Crystals that contain germanium and their computed Young's modulus and bulk modulus

These are my PBEsol results from the unnamed code for 18 crystals that contain germanium, listing the Young's modulus and bulk modulus of each.

| crystal | structure | Young's modulus (GPa) | bulk modulus (GPa) |
|---|---|---|---|
| Ge3Sn5 | P-43m | 69 | 48.9 |
| Ni2SiGe | Pmm2 | 169 | 172.4 |
| GeS | rock salt | 130 | 72.1 |
| Zr4Si7Ge | Cm | 239 | 133.3 |
| SiGe2SnO8 | Imm2 | 324 | 228.4 |
| MgCu2GeTe4 | I-42m | 52 | 51.6 |
| W4Si3Ge5 | Imm2 | 394 | 205.7 |
| VMoGe4 | Cmmm | 306 | 164.1 |
| GeSe | R3m | 84 | 51.9 |
| GeSn2Te4 | C2/m | 38 | 36.2 |
| FeCo2Ge | Heusler | 190 | 208.2 |
| GeSn2Te2Se2 | C2/m | 37 | 48.8 |
| Mg4SiGeO8 | F-43m | 268 | 173.7 |
| SiGe7 | Pmn2_1 | 117 | 70.6 |
| SiGe2SnO8 | Cmm2 | 329 | 232.5 |
| Mg2SiGeN4 | P2_1 | 235 | 166.0 |
| V2Mo2Si7Ge | Cm | 369 | 197.0 |
| Si5GeC6 | P3m1 | 422 | 215.9 |

The bulk modulus ranges from 36.2 GPa for GeSn2Te4 up to 232.5 GPa for SiGe2SnO8 (Cmm2). I see a tendency for a higher bulk modulus to come with a higher Young's modulus, with a few entries that don't follow it.

It doesn't hold for every pair. For FeCo2Ge I get a bulk modulus of 208.2 GPa and a Young's modulus of 190 GPa, for VMoGe4 a bulk modulus of 164.1 GPa and a Young's modulus of 306 GPa, so FeCo2Ge has the higher bulk modulus but its Young's modulus is lower. Another exception is Ni2SiGe: its bulk modulus is higher than that of Zr4Si7Ge (172.4 GPa against 133.3 GPa), yet its Young's modulus is lower (169 GPa against 239 GPa).